We calculated the minimum direct gaps of 10 crystals that contain oxygen. The method was HSE06+D3(BJ). The calculations ran in the unnamed plane-wave code. The crystal structures were relaxed beforehand with PBE. Unlike the other values, the mean atomic mass is fixed by the formula.

```
crystal     structure  mean atomic mass (u)  minimum direct gap (eV)
BaCaHf2O6      P4/mmm                  63.0                     5.51
HfCd2SnO6          R3                  61.8                     3.39
ZnCdO2            R3m                  52.4                     1.38
ScTaO4           C2/c                  48.3                     5.53
ZrSO           P4/nmm                  46.4                     1.63
CaMg2HgO4         R3m                  44.2                     2.59
HfSiGeSnO8         Cm                  43.8                     4.45
ZrHfTi2O8        Pmmm                  41.1                     3.39
TaSbP4O10          Pc                  36.7                     2.70
SiO2           rutile                  20.0                     7.10
```

There is no clear link between the minimum direct gap and the mean atomic mass in this set. The largest minimum direct gap in the table belongs to SiO2, at 7.10 eV. The smallest belongs to ZnCdO2, at 1.38 eV.